For 8 point defects in crystals that contain antimony, the change in volume per atom, density of states near the Fermi level and distance to the site's neighbours were calculated in Quantum ESPRESSO at the PBEsol level and are listed below.

```
crystal	crystal structure	defect	change in volume (%)	DOS within 0.4 eV of the Fermi level (states/eV per atom)	mean distance to neighbours (Å)
Nb3Sb	Pm-3n	Ta-doped, cell of 32 atoms	0.006	0.71	3.04
Ti3Sb	Pm-3n	Sn-doped, cell of 32 atoms	0.167	1.48	2.90
MgCuSb	half-Heusler	Hg-doped, cell of 24 atoms	4.084	0.17	2.83
Ga2In2Sb3P	R3m	25% Pb	5.219	0.18	2.76
PdSbSe	P2_13	Br-doped, cell of 24 atoms	1.175	0.38	2.73
Na2Zn2SbAs	P4mm	25% Li	-0.996	0.16	2.67
Ga4Sb3P	P-43m	16.7% Se	-0.715	0.17	2.60
Ga3SbP2	P3m1	16.7% Zn	-1.287	0.17	2.37
```

Of all entries, Sn-doped Ti3Sb has the highest density of states near the Fermi level at 1.48 states/eV per atom, while Na2Zn2SbAs with 25% Li has the lowest at 0.16 states/eV per atom. Crystals with a higher density of states near the Fermi level mostly have a larger distance to the site's neighbours as well, though not in every case. Against the tendency, Br-doped PdSbSe shows a higher density of states near the Fermi level than Hg-doped MgCuSb (0.38 states/eV per atom vs. 0.17 states/eV per atom), while its distance to the site's neighbours is smaller (2.73 Å vs. 2.83 Å). Another departure from the trend involves Ga3SbP2 with 16.7% Zn and Na2Zn2SbAs with 25% Li. Although the density of states near the Fermi level of Ga3SbP2 with 16.7% Zn is higher (0.17 states/eV per atom versus 0.16 states/eV per atom), its distance to the site's neighbours of 2.37 Å is smaller than the value of 2.67 Å for Na2Zn2SbAs with 25% Li. Mean density of states near the Fermi level: 0.17 states/eV per atom for the 3 crystals that contain gallium, 0.58 states/eV per atom for all others.